This table covers 7 crystals that contain sodium. For each it gives effective electron mass and mean nearest-neighbour distance, as calculated with PBEsol using VASP.

```
crystal           electron mass (mₑ)  mean nearest-neighbour distance (Å)
Na8SO3 (Pm-3m)                  0.31                                 2.49
CsNaF2 (R-3m)                   0.42                                 2.57
NaLaSn2O6 (Amm2)                0.22                                 2.14
KNaCl2 (Cmcm)                   0.44                                 2.81
NaCrS2 (R-3m)                   0.81                                 2.51
Na7LiO4 (P-43m)                 0.34                                 2.33
Na5CuSb2 (R-3m)                 0.47                                 2.91
```

In general, the larger the mean nearest-neighbour distance, the larger the effective electron mass. An exception is KNaCl2. It has a larger mean nearest-neighbour distance than NaCrS2 (2.81 Å and 2.51 Å), yet a smaller effective electron mass (0.44 mₑ and 0.81 mₑ). Of these crystals, Na5CuSb2 has the largest mean nearest-neighbour distance, at 2.91 Å. NaLaSn2O6 has the smallest mean nearest-neighbour distance, at 2.14 Å.